Table of minimum direct gaps for crystals of space group R3

Below are the minimum direct gaps of 6 crystals of space group R3. These were computed, not measured. We used revPBE+D3(BJ) as run in GPAW 26.7.0. A prior relaxation with PBE supplied the crystal structures. We did not calculate the mean atomic mass. We read it off the chemical formula. These were calculated crystals. The calculations did not show that all can be made, and some exist only on paper.

\begin{tabular}{lrr}
\hline
crystal & minimum direct gap (eV) & mean atomic mass (u) \\
\hline
Al2GaInO6 & 3.19 & 33.5 \\
LuAlGa2S6 & 1.32 & 53.4 \\
LuAlGa2Se6 & 0.35 & 81.5 \\
Al2GaInS6 & 1.54 & 43.1 \\
MgCdSn2O6 & 1.70 & 47.0 \\
LuAlGa2O6 & 3.40 & 43.7 \\
\hline
\end{tabular}

LuAlGa2O6 had the largest minimum direct gap in the table, 3.40 eV. LuAlGa2Se6 had the smallest, 0.35 eV. A higher mean atomic mass generally went with a smaller minimum direct gap. This was a tendency, not a strict rule. Compare MgCdSn2O6 with Al2GaInS6. The mean atomic mass of MgCdSn2O6 was 47.0 u, that of Al2GaInS6 was 43.1 u. The minimum direct gap came to 1.70 eV and 1.54 eV. So the minimum direct gap of MgCdSn2O6 was larger, against the tendency. Al2GaInS6 and LuAlGa2O6 had nearly the same mean atomic mass, 43.1 u and 43.7 u. Their minimum direct gap differed clearly: 1.54 eV against 3.40 eV.